## Computed defect formation energy and density of states near the Fermi level for oxygen vacancies

For 8 oxygen vacancies, the defect formation energy and density of states near the Fermi level given below were calculated at the PBE level using Quantum ESPRESSO.

```
crystal    crystal structure                                              defect  defect formation energy (eV)  DOS within 0.4 eV of the Fermi level (states/eV per atom)
Zr3O                  P6_322                         O vacancy, cell of 23 atoms                           5.6                                                       0.76
HfVO4                   Cmmm  O vacancy (next to 2 Hf and 1 V), cell of 23 atoms                           4.9                                                       0.48
Sr2NbRuO6               I4/m           O vacancy (6-fold site), cell of 29 atoms                           4.6                                                       0.31
WSiGe2O8                Immm  O vacancy (next to 2 Ge and 1 W), cell of 23 atoms                           4.0                                                       0.25
ReWO6                 P4/mmm  O vacancy (next to 1 Re and 1 W), cell of 31 atoms                           3.4                                                       0.26
IrO2                P4_2/mnm                         O vacancy, cell of 23 atoms                           2.1                                                       0.50
V2O3                    R-3c                         O vacancy, cell of 39 atoms                           1.3                                                       0.87
CuO                 P4_2/mmc                         O vacancy, cell of 31 atoms                           0.7                                                       0.59
```

For these crystals, density of states near the Fermi level and defect formation energy vary largely independently of one another. In terms of density of states near the Fermi level, the O vacancy in V2O3 (0.87 states/eV per atom) and the O vacancy in WSiGe2O8 (0.25 states/eV per atom) mark the two ends of the range. The defect energies refer to neutral defects and to atoms exchanged with the pure elements.